# Computed density of states near the Fermi level and formation energy in crystals that contain platinum

In this table you will find 11 crystals that contain platinum. I computed their density of states near the Fermi level and formation energy with PBEsol, running CP2K. One column differs from the others: the mean atomic mass is given by the formula, not by the calculations.

\begin{tabular}{lrrrr}
\hline
crystal & structure & mean atomic mass (u) & DOS within 0.2 eV of the Fermi level (states/eV per atom) & formation energy (eV/atom) \\
\hline
NbPt2Te6 & C2/m & 138.7 & 0.6 & -0.243 \\
ZrNi2PtSi4 & Pm & 64.5 & 0.4 & -0.569 \\
NiPtSi2 & Pmc2\_1 & 77.5 & 0.2 & -0.652 \\
Pt4SiSn3 & Pm & 145.6 & 0.3 & -0.439 \\
Co3Pt & Cu3Au type & 93.0 & 1.1 & -0.053 \\
MnPtSiGe & P2\_1 & 87.7 & 0.5 & -0.314 \\
Pt5Mo & Cm & 178.6 & 1.0 & -0.162 \\
AlCuPt & Imm2 & 95.2 & 0.3 & -0.598 \\
MnFeNiPt & P4mm & 91.1 & 1.2 & -0.074 \\
Ni3Pd2PtRu2 & Pmm2 & 98.3 & 1.6 & 0.172 \\
PtW2Ge5 & P4/mmm & 115.7 & 0.7 & 0.433 \\
\hline
\end{tabular}

I find the highest density of states near the Fermi level for Ni3Pd2PtRu2, at 1.6 states/eV per atom, and the lowest for NiPtSi2, at 0.2 states/eV per atom. On the whole, crystals with a higher formation energy also have a higher density of states near the Fermi level, though the rule is not strict. I would point to PtW2Ge5 and MnFeNiPt as a case that goes against this. Although PtW2Ge5 has the higher formation energy (0.433 eV/atom, compared with -0.074 eV/atom), its density of states near the Fermi level (0.7 states/eV per atom) is lower than that of MnFeNiPt (1.2 states/eV per atom).